Each of the 10 point defects in crystals that contain silicon in the table was calculated with r2SCAN in the unnamed code, and the columns give the resulting outward shift of the neighbours, density of states near the Fermi level and maximum shift of a host atom.

```
crystal      crystal structure                                                             defect  mean outward shift of neighbours (Å)  DOS within 0.4 eV of the Fermi level (states/eV per atom)  max. shift of a host atom (Å)
Si7Ge4C                     Cm                         Si vacancy (site 3 of 7), cell of 35 atoms                                 0.160                                                        0.1                           0.64
Pt3IrSi4                    Pm                         Si vacancy (site 4 of 4), cell of 31 atoms                                -0.013                                                        0.2                           0.17
SiGe2Pb                 Pmn2_1                                       Pb vacancy, cell of 31 atoms                                -0.364                                                        0.2                           0.69
ZrTiSi4                   Amm2                                       Zr vacancy, cell of 29 atoms                                -0.117                                                        0.3                           0.21
Pd5PtSi2Ge                  Pm               Si vacancy (next to 8 Pd and 1 Pt), cell of 26 atoms                                 0.050                                                        0.3                           0.19
Ni2Pt2SiGe3                 Pm  Ge-on-Ni antisite (next to 4 Ge, 4 Pt and 2 Si), cell of 32 atoms                                 0.106                                                        0.3                           0.41
TiSi                      Pnma                                       Ti vacancy, cell of 31 atoms                                -0.078                                                        0.5                           0.11
La2CuIr4Si3              P-4m2                         Ir vacancy (site 1 of 3), cell of 29 atoms                                -0.057                                                        0.5                           0.11
TiTaSi2                  P-6m2                                       Si vacancy, cell of 35 atoms                                -0.120                                                        0.5                           1.44
Ti3VSi4                   Pmmm                                 Si-on-V antisite, cell of 32 atoms                                 0.031                                                        0.6                           0.21
```

No clear tendency links the outward shift of the neighbours of these crystals to their density of states near the Fermi level. Of all entries, the Si vacancy in Si7Ge4C has the largest outward shift of the neighbours, 0.160 Å, and the Pb vacancy in SiGe2Pb the smallest, -0.364 Å.